The table lists elastic constant C13, isotopically pure lattice thermal conductivity at 300 K, heat capacity at 300 K and minimum direct gap for 9 crystals that contain cadmium. I calculated every value with PBEsol, running Quantum ESPRESSO 7.5.

```
crystal           C13 (GPa)  lattice thermal conductivity at 300 K, single isotopes (W/(m K))  isobaric heat capacity at 300 K (J/(K·mol of atoms))  minimum direct gap (eV)
CdCN2 (R-3m)             81                                                                 6                                                 17.72                      2.4
CdZnS2 (P-4m2)           61                                                                15                                                 22.91                      1.4
ZnCdSe2 (P-4m2)          50                                                                 7                                                 23.95                      0.7
Cd2TeS (P-4m2)           44                                                                 4                                                 23.90                      0.4
Cd2TeSe (P-4m2)          41                                                                 5                                                 24.27                      0.4
CdAs2 (I4_122)           37                                                                 3                                                 23.90                      0.8
CaCd2P2 (P-3m1)          34                                                                 3                                                 23.82                      0.8
MgCdTe2 (P-4m2)          33                                                                 5                                                 23.95                      1.4
CaCd2As2 (P-3m1)         31                                                                 2                                                 24.58                      0.2
```

On the whole, the heat capacity at 300 K falls as the minimum direct gap rises in this table. Against this, MgCdTe2 has a larger minimum direct gap than Cd2TeS (1.4 eV against 0.4 eV), while its heat capacity at 300 K is higher: 23.95 J/(K·mol of atoms) against 23.90 J/(K·mol of atoms). Looking at heat capacity at 300 K, CaCd2As2 comes out highest at 24.58 J/(K·mol of atoms) and CdCN2 lowest at 17.72 J/(K·mol of atoms).